Crystals of the Cu3Au type that contain silver: Fermi velocity and lattice parameter a

The following table gives calculated values of Fermi velocity and lattice parameter a for 13 crystals of the Cu3Au type that contain silver. All calculations used PBEsol and were run in the unnamed plane-wave code.

```
crystal  mean Fermi velocity (×10⁵ m/s)  a (Å)
Zr3Ag                              2.85   4.34
Ag3Sn                             11.72   4.18
Ta3Ag                              3.79   4.11
Nb3Ag                              3.84   4.10
TaAg3                              2.21   4.09
MgAg3                             12.61   4.08
Ti3Ag                              1.52   4.04
AlAg3                             12.03   4.02
Ag3Pd                              8.87   4.00
AgW3                               6.33   3.97
AgMo3                              6.33   3.95
AgPt3                              4.32   3.94
AgRu3                              3.46   3.84
```

No clear trend connects the Fermi velocity with the lattice parameter a for these crystals. The Fermi velocity is highest for MgAg3 and lowest for Ti3Ag, at 12.61 ×10⁵ m/s and 1.52 ×10⁵ m/s respectively.